**Crystals of space group P3m1 that contain copper and their elastic constant C12, volume per atom and elastic constant C44**

The table lists the elastic constant C12, volume per atom and elastic constant C44 of 17 crystals of space group P3m1 that contain copper. All values were calculated with MACE-MPA-0 in MACE.

| crystal | C12 (GPa) | volume per atom (Å³) | C44 (GPa) |
|---|---|---|---|
| ScCuTe2 | 43.4 | 26.29 | 20.6 |
| SrMgCuAs2 | 32.1 | 23.45 | 28.6 |
| MgCuSeS | 51.2 | 22.41 | 7.2 |
| CuPdSnBi | 72.2 | 21.28 | 29.4 |
| In3CoCu | 68.3 | 18.64 | 38.2 |
| Al3CuAg | 74.4 | 16.57 | 25.2 |
| TiAlCu | 75.7 | 15.07 | 36.3 |
| CoCuAgIr | 142.3 | 14.09 | 35.4 |
| CoCuPt | 138.0 | 13.25 | 58.6 |
| TaCo2Cu | 160.2 | 13.23 | 34.5 |
| MgCd2Cu3O6 | 123.5 | 13.06 | 13.1 |
| NiCuRu2 | 145.7 | 12.83 | 84.3 |
| Co2CuW | 208.6 | 12.70 | 56.2 |
| GaCuO2 | 56.0 | 12.67 | 8.7 |
| Zn3CuO4 | 116.6 | 12.27 | 25.6 |
| MgCu5O6 | 134.5 | 11.70 | 18.0 |
| CoNi2Cu | 151.5 | 11.13 | 56.9 |

The elastic constant C12 tends to fall as the volume per atom rises. When the volume per atom is larger, the elastic constant C12 is mostly lower. CoCuAgIr and GaCuO2 break the pattern. The volume per atom is 14.09 Å³ for CoCuAgIr and 12.67 Å³ for GaCuO2. The elastic constant C12 is 142.3 GPa for CoCuAgIr and 56.0 GPa for GaCuO2, so that of CoCuAgIr is higher. A mean elastic constant C12 of 144.8 GPa holds for the 6 crystals that contain cobalt. The other crystals have a mean elastic constant C12 of 84.1 GPa.